Computed elastic constant C13 and Debye temperature across crystals that contain gallium

Calculations with MACE-MPA-0+D3(BJ) in MACE 0.3.16 give the elastic constant C13 and Debye temperature of 9 crystals that contain gallium, collected in the table below.

```
crystal	structure	C13 (GPa)	elastic Debye temperature (K)
LuAl2GaO6	R3	114.5	588.0
AlGaIn2O6	P-6m2	120.7	529.3
AlGaCu2O4	R-3m	94.9	517.2
LaSc2GaO6	R3	95.1	508.7
Lu2GaInO6	P-6m2	123.2	405.8
Al4GaAs5	I-4	72.5	349.3
LiGaSe2	I-42d	36.6	247.6
Ga2In2Sb3As	R3m	30.6	209.9
GaInSb2	P3m1	27.1	205.5
```

LuAl2GaO6 tops the list for Debye temperature with 588.0 K, while GaInSb2 comes last with 205.5 K. By and large, the higher the elastic constant C13, the higher the Debye temperature. The tendency has exceptions, among them Lu2GaInO6 and LuAl2GaO6. Although the elastic constant C13 of Lu2GaInO6 is higher, at 123.2 GPa against 114.5 GPa, its Debye temperature is lower: 405.8 K against 588.0 K.